Point defects in crystals that contain iron: change in volume per atom, distance to the site's neighbours and maximum atomic spin moment

For this comparison I took 9 point defects in crystals that contain iron and calculated their change in volume per atom, distance to the site's neighbours and maximum atomic spin moment with PBE, using VASP 6.6.1.

```
crystal,crystal structure,defect,change in volume (%),mean distance to neighbours (Å),max. spin moment of an atom (μB)
In2FeS4,spinel,25% Co,-8.008,2.38,3.298
FeSe,NiAs type,6.25% As,-0.340,2.52,2.413
Fe4Co3Ni,P4/mmm,8.33% Cu,0.369,2.49,2.782
VFeO4,Cmcm,"Mo-doped, cell of 36 atoms",1.549,1.78,3.923
SrFe4Sb12,Im-3,25% Ru,1.821,2.64,0.734
FePd,R-3m,25% Mn,1.857,2.72,3.630
FeCo,CsCl type,12.5% Ru,2.365,2.52,2.815
Fe5CoRh4,P4/m,20% Pt,2.624,2.75,3.043
Fe3CoNi8,Pmmm,6.25% Au,3.090,2.58,2.920
```

The distance to the site's neighbours tells me little about the maximum atomic spin moment here. The two do not seem to be related in any clear way. The largest maximum atomic spin moment in the table belongs to Mo-doped VFeO4, at 3.923 μB, and the smallest to SrFe4Sb12 with 25% Ru, at 0.734 μB.